### Computed volume per atom and density of crystals that contain silicon

Calculated volume per atom and density for 11 crystals that contain silicon are given in the table. The calculations used rigid-ion Morse as implemented in LAMMPS. The mean atomic mass is not a result of the calculations. It follows directly from the formula.

| crystal | volume per atom (Å³) | density (g/cm³) | mean atomic mass (u) |
|---|---|---|---|
| Ca2SiO4 (P2_1/c) | 13.8 | 2.97 | 24.61 |
| TiSi2O6 (C2) | 14.4 | 2.57 | 22.23 |
| Zr2SiGeO8 (Pm) | 10.8 | 5.26 | 34.26 |
| Si2GeSnO8 (Pmmm) | 9.5 | 5.49 | 31.29 |
| Si3GeSn4O16 (Immm) | 10.2 | 6.01 | 36.99 |
| Zn2SiO4 (Pbam) | 9.2 | 5.76 | 31.83 |
| Zr3SiO8 (P-43m) | 10.8 | 5.50 | 35.81 |
| ZrSiSn2O8 (Cm) | 27.6 | 2.43 | 40.39 |
| Mg3SiO5 (R3m) | 11.6 | 2.87 | 20.11 |
| Zn4SiGeO8 (P3m1) | 10.7 | 5.43 | 35.02 |
| SiGeO4 (Immm) | 8.9 | 5.13 | 27.45 |

SiGeO4 shows the smallest volume per atom (8.9 Å³), and ZrSiSn2O8 the largest (27.6 Å³). Crystals with a larger volume per atom tend to have a lower density, although the trend is not strict. This does not hold for Zr3SiO8 and SiGeO4. Although the volume per atom of Zr3SiO8 is larger (10.8 Å³ compared with 8.9 Å³), its density is higher (5.50 g/cm³ compared with 5.13 g/cm³). Although Zr3SiO8 has the larger volume per atom, it is the denser of the two. The reason is its higher mean atomic mass, 35.81 u compared with 27.45 u for SiGeO4, since density is mean atomic mass over volume per atom. The 3 crystals that contain zirconium have a mean volume per atom of 16.4 Å³, against 11.0 Å³ for the others. As a caveat, the calculations do not demonstrate that all of these crystals can be produced. Some of them have so far been described only on paper.